We compute the elastic constant C13, effective hole mass and volume per atom of 8 crystals of space group P-4m2 with PBEsol, using VASP, and collect the results in the table below. The mean atomic mass does not come from the calculations but follows directly from the formula.

```json
[
  {"crystal": "SiC3", "C13 (GPa)": 144, "hole mass (mₑ)": 0.4, "volume per atom (Å³)": 7.9, "mean atomic mass (u)": 16},
  {"crystal": "GaBN2", "C13 (GPa)": 176, "hole mass (mₑ)": 0.5, "volume per atom (Å³)": 8.4, "mean atomic mass (u)": 27},
  {"crystal": "TiSi3C4", "C13 (GPa)": 138, "hole mass (mₑ)": 0.7, "volume per atom (Å³)": 11.0, "mean atomic mass (u)": 23},
  {"crystal": "YScN2", "C13 (GPa)": 122, "hole mass (mₑ)": 1.2, "volume per atom (Å³)": 15.9, "mean atomic mass (u)": 40},
  {"crystal": "ScAlAs2", "C13 (GPa)": 55, "hole mass (mₑ)": 0.8, "volume per atom (Å³)": 25.3, "mean atomic mass (u)": 55},
  {"crystal": "NaMgCuTe2", "C13 (GPa)": 28, "hole mass (mₑ)": 0.3, "volume per atom (Å³)": 27.2, "mean atomic mass (u)": 73},
  {"crystal": "GaAlSb2", "C13 (GPa)": 39, "hole mass (mₑ)": 0.1, "volume per atom (Å³)": 29.0, "mean atomic mass (u)": 85},
  {"crystal": "CsKCdSe2", "C13 (GPa)": 19, "hole mass (mₑ)": 1.1, "volume per atom (Å³)": 34.4, "mean atomic mass (u)": 88}
]
```

The table spans elastic constant C13 values between 19 GPa, for CsKCdSe2, and 176 GPa, for GaBN2. The elastic constant C13 and the volume per atom run in opposite directions: where the elastic constant C13 is higher, the volume per atom is usually smaller. One exception is GaBN2: its elastic constant C13 is higher than that of SiC3 (176 GPa against 144 GPa), yet its volume per atom is larger (8.4 Å³ against 7.9 Å³).